This table shows the change in volume per atom and distance to the site's neighbours of 11 point defects in crystals that contain aluminium. None of the values is measured: all were calculated in the unnamed code with PBE.

```
crystal      crystal structure                                                               defect  change in volume (%)  mean distance to neighbours (Å)
TiTaAl8                   P2/m                                           Pb-doped, cell of 40 atoms                   1.9                             3.02
TaAl5                   P6_322                                                             3.33% Hg                   1.5                             2.93
Al5Mo                     R-3c                                           Nb-doped, cell of 48 atoms                   0.6                             2.82
AlCu2Ag                   Cmmm                                           Pd-doped, cell of 32 atoms                   0.7                             2.76
Al2Ga4InSb7                 Cm                                           Zn-doped, cell of 28 atoms                  -0.5                             2.66
Al2HgS4                  P-42m                                                             6.25% Cl                   3.8                             2.65
AlInHgSe2S2                 C2                                           Ga-doped, cell of 35 atoms                  -0.1                             2.43
Ta3AlC2               P6_3/mmc                                            O-doped, cell of 48 atoms                   0.1                             2.29
AlFe2BiO6                   R3                                           Ti-doped, cell of 40 atoms                  -2.3                             2.05
AlGaAsN                   Pmm2                                                              12.5% C                   0.4                             2.03
Al2CS                      R3m  N-doped, −3.6% biaxial strain in the (0001) plane, cell of 28 atoms                  -0.7                             1.95
```

If we compare the change in volume per atom with the distance to the site's neighbours, we see a general tendency for a larger change in volume per atom to come with a larger distance to the site's neighbours. The tendency is not without exceptions. Compare Al2HgS4 with 6.25% Cl with Nb-doped Al5Mo: the change in volume per atom of Al2HgS4 with 6.25% Cl, 3.8 %, is larger than the 0.6 % of Nb-doped Al5Mo, and yet the distance to the site's neighbours of Al2HgS4 with 6.25% Cl, 2.65 Å, is smaller than that of Nb-doped Al5Mo, 2.82 Å. Among the crystals, 3 contain tantalum. Their mean distance to the site's neighbours is 2.75 Å, against 2.42 Å for the other crystals.